### A comparison of density and volume per atom in crystals that contain lead

Listed below are the density and volume per atom of 17 crystals that contain lead, as obtained from calculations at the SevenNet-l3i5 level with SevenNet. It should be added that the mean atomic mass follows from the formula alone and is not an outcome of the calculations.

| crystal | structure | density (g/cm³) | volume per atom (Å³) | mean atomic mass (u) |
|---|---|---|---|---|
| AgPb | CsCl type | 10.447 | 25.0 | 157.5 |
| Pb6Se5S | C2/m | 7.815 | 29.6 | 139.2 |
| Sn3PbTe4 | Pm-3m | 6.635 | 33.6 | 134.2 |
| Hf3PbSe8 | Cmmm | 6.743 | 28.2 | 114.5 |
| Sc2Zn4CoPb4 | Pmm2 | 8.868 | 21.1 | 112.7 |
| Si2Ge4SnPb | Pm | 5.357 | 26.1 | 84.1 |
| InRePb2O6 | Fm-3m | 9.646 | 14.0 | 81.1 |
| BaHf2PbO6 | I4mm | 8.988 | 14.7 | 79.8 |
| ZrHfPb2O6 | I4/m | 9.003 | 14.4 | 78.0 |
| SnPbO3 | cubic perovskite | 8.840 | 14.0 | 74.8 |
| Nb2SnPb3O9 | P-3m1 | 7.410 | 16.0 | 71.3 |
| CaHf2PbO6 | Pmm2 | 8.134 | 14.3 | 70.0 |
| PbZrO3 | P4mm | 7.567 | 15.2 | 69.3 |
| ScNbPb2O6 | Pmm2 | 7.475 | 14.4 | 64.8 |
| SrTi2PbO6 | P-6m2 | 5.772 | 14.0 | 48.7 |
| Li2Nb2PbO7 | I4/mmm | 5.791 | 12.4 | 43.2 |
| TiAl2PbO6 | P-3m1 | 5.756 | 11.7 | 40.5 |

The largest volume per atom in the table belongs to Sn3PbTe4, with 33.6 Å³. At the other end of the range lies TiAl2PbO6, with 11.7 Å³. On the whole, a larger volume per atom is accompanied by a higher mean atomic mass.

PbZrO3 and InRePb2O6 go against this tendency. PbZrO3 has the larger volume per atom of the two (15.2 Å³ against 14.0 Å³). Yet its mean atomic mass is lower: 69.3 u against 81.1 u. Taking separately the 11 crystals that contain oxygen, one finds a mean volume per atom of 14.1 Å³ for them and of 27.3 Å³ for the rest.